**Calculation of elastic constant C33 and minimum optical phonon frequency for crystals of space group P-6**

Calculated values of the elastic constant C33 and minimum optical phonon frequency are reported here for 11 crystals of space group P-6. All calculations were carried out in UPET 0.3.1 at the PET-OMAD-S level.

```
crystal     C33 (GPa)  min. optical phonon at Γ (cm⁻¹)
Cd3Ag3AsP2     100.09                           -80.33
Pd4SiGe        182.92                            60.37
Hf3Sn3N8       239.68                          -219.06
Ti3Sn3N8       248.63                          -331.33
Ge3Sn3N8       265.95                          -111.57
Hf3Ge3N8       284.38                            60.88
TaNbMoP3       398.73                           156.09
TaWMoP3        428.14                           143.33
ZrTaN2         555.84                           166.97
TaNbC2         586.91                           109.71
Ta5NbN6        622.52                           154.12
```

Crystals with a higher minimum optical phonon frequency tend to have a higher elastic constant C33 as well. An exception is found in Cd3Ag3AsP2 and Ti3Sn3N8: the minimum optical phonon frequency of Cd3Ag3AsP2 is higher (-80.33 cm⁻¹ against -331.33 cm⁻¹), yet its elastic constant C33 is lower (100.09 GPa against 248.63 GPa). A mean minimum optical phonon frequency of -220.65 cm⁻¹ is found for the 3 crystals that contain tin, compared with 96.39 cm⁻¹ for the rest. In the table of phonon frequencies, imaginary modes are listed as negative numbers. Where such a mode appears, the structure is not stable in the form in which it was computed.